Calculated minimum direct gap and effective hole mass of crystals that contain oxygen

The following table holds calculated values of the minimum direct gap and effective hole mass for 8 crystals that contain oxygen. The calculations were done with r2SCAN+rVV10 in VASP 6.6.1. The crystal structures had been relaxed with PBEsol before these calculations were made. No calculation was needed for the mean atomic mass, since it follows from the formula.

| crystal | mean atomic mass (u) | minimum direct gap (eV) | hole mass (mₑ) |
|---|---|---|---|
| Al2Ga2GeO8 (C2/m) | 30 | 3.697 | 2.91 |
| Sc3PO7 (R3m) | 25 | 5.589 | 2.89 |
| YNbO4 (C2/c) | 41 | 4.211 | 1.78 |
| LaYSc2O6 (P-3m1) | 41 | 3.713 | 1.64 |
| Hf2SnPb3O9 (P4mm) | 83 | 3.054 | 0.75 |
| PbZrO3 (P4mm) | 69 | 2.998 | 0.58 |
| HfTiPb2O6 (P4mm) | 74 | 3.256 | 0.54 |
| BaHfBi2O6 (R32) | 83 | 0.900 | 0.50 |

- The minimum direct gap and the mean atomic mass broadly run in opposite directions: the crystals with a larger minimum direct gap mostly have a lower mean atomic mass.
- An exception is seen with YNbO4 and Al2Ga2GeO8: YNbO4 has the larger minimum direct gap (4.211 eV against 3.697 eV), yet its mean atomic mass (41 u) is higher than that of Al2Ga2GeO8 (30 u).
- Of all crystals listed, Sc3PO7 has the largest minimum direct gap, at 5.589 eV, and BaHfBi2O6 the smallest, at 0.900 eV.